Below are 10 crystals that contain nitrogen with their maximum zone-centre phonon frequency without LO shift, formation energy, Poisson's ratio and minimum optical phonon frequency. All values were calculated in UPET 0.3.1 at the PET-MAD-S 1.6 level.

```
crystal           max. phonon at Γ, no LO shift (cm⁻¹)  formation energy (eV/atom)  Poisson's ratio  min. optical phonon at Γ (cm⁻¹)
Sr2NF (R-3m)                                       428                      -2.108           0.2085                              109
YSc2N3 (P4/mmm)                                    622                      -2.076           0.1690                              112
Sc7InN8 (Cmmm)                                     633                      -1.938           0.1902                              132
Sc5GaN6 (Cm)                                       678                      -1.801           0.3116                               73
Hf2Nb3CN4 (Cm)                                     646                      -1.404           0.2613                              108
Ti4MoC2N3 (R3m)                                    646                      -1.362           0.2660                               82
TiMoCN (R3m)                                       658                      -0.889           0.2984                              156
Ga2InB3N6 (P3m1)                                  1241                      -0.349           0.3708                               59
ScBN2 (P4/mmm)                                     701                      -0.096           0.2346                             -724
RuMoN2 (R-3m)                                      731                       0.241           0.3400                             -245
```

On the whole, crystals with a higher maximum zone-centre phonon frequency without LO shift also have a higher formation energy, though not without exception. Against the trend, Sc5GaN6 has a formation energy of -1.801 eV/atom, lower than the -1.362 eV/atom of Ti4MoC2N3, even though its maximum zone-centre phonon frequency without LO shift of 678 cm⁻¹ is higher than the 646 cm⁻¹ of Ti4MoC2N3. The highest maximum zone-centre phonon frequency without LO shift in the table is that of Ga2InB3N6 (1241 cm⁻¹), the lowest that of Sr2NF (428 cm⁻¹). Where the table shows a negative frequency, read it as imaginary. It indicates that the structure is unstable in this form.